Calculated values of density of states near the Fermi level and defect formation energy are given for 10 point defects in crystals that contain yttrium. All calculations were carried out in VASP 6.6.1 at the PBE level.

| crystal | crystal structure | defect | DOS within 0.4 eV of the Fermi level (states/eV per atom) | defect formation energy (eV) |
|---|---|---|---|---|
| Y2C2IBr | – | Y vacancy (site 1 of 2), sheet, cell of 23 atoms | 0.220 | 3.97 |
| Y10Si3Ge3 | P-62m | Y interstitial, cell of 33 atoms | 0.783 | 3.20 |
| LaYNi2C4 | Pmm2 | Y vacancy, cell of 31 atoms | 0.319 | 2.93 |
| YTiSi | P4/nmm | Ti vacancy, cell of 23 atoms | 1.149 | 2.56 |
| YGa5Co | P4/mmm | Ga vacancy (12-fold site), cell of 27 atoms | 0.397 | 1.14 |
| YB2 | P6/mmm | C interstitial, −1% biaxial strain in the (0001) plane, cell of 37 atoms | 0.313 | 0.99 |
| LiYGa4 | P-6m2 | Li vacancy, cell of 35 atoms | 0.119 | 0.90 |
| Y2InTl5 | I4/mmm | In vacancy, cell of 31 atoms | 0.545 | 0.72 |
| LaY3Al8 | P-4m2 | La-on-Y antisite (next to 12 Al and 4 Y), cell of 24 atoms | 0.536 | 0.23 |
| Y2ZnRh | P4/mmm | Rh-on-Zn antisite, cell of 32 atoms | 0.659 | −0.89 |

When the crystals are ordered by defect formation energy, the values of the density of states near the Fermi level show no clear trend.

Only neutral defects are included, and their energies are taken relative to the pure elements with which atoms are exchanged.